### Table: change in volume per atom and distance to the site's neighbours for point defects in crystals that contain gallium

Runs with PET-OMat-S in UPET give the change in volume per atom and distance to the site's neighbours of 13 point defects in crystals that contain gallium shown below.

| crystal | crystal structure | defect | change in volume (%) | mean distance to neighbours (Å) |
|---|---|---|---|---|
| AlGa3O6 | Cm | 8.33% N | 1.129 | 2.0249 |
| AlGa7N8 | P3m1 | 14.3% Mg | 1.908 | 2.0650 |
| Ga3InSbAs3 | Cm | 8.33% C | −4.002 | 2.1232 |
| MgGa4CdO8 | F-43m | 12.5% Sn | 3.864 | 2.1386 |
| AlGaInN3 | P3m1 | 11.1% Cd | 1.642 | 2.2566 |
| GaBP2 | R3m | Zn-doped, +1% biaxial strain in the (0001) plane, cell of 28 atoms | 0.195 | 2.2879 |
| Al4GaSb2As3 | R3m | Be-doped, cell of 30 atoms | −1.958 | 2.4011 |
| GaCo | CsCl type | Ge-doped, cell of 32 atoms | 0.162 | 2.4642 |
| Ga2Se3 | Cc | 8.33% Ge | 0.150 | 2.4728 |
| GaInSbAs | Pmm2 | 25% Zn, −2.4% biaxial strain in the (100) plane | −0.359 | 2.5541 |
| GaInCu2Se4 | I-4 | Cd-doped, cell of 32 atoms | 2.775 | 2.6650 |
| GaInAs2 | R3m | 25% Sn, +0.8% biaxial strain in the (0001) plane | 0.682 | 2.6808 |
| Ga4In2Sb5As | Pm | Pb-doped, cell of 24 atoms | 1.311 | 2.9165 |

The table shows no consistent connection between change in volume per atom and distance to the site's neighbours. The change in volume per atom is largest for MgGa4CdO8 with 12.5% Sn, at 3.864 %, and smallest for Ga3InSbAs3 with 8.33% C, at −4.002 %.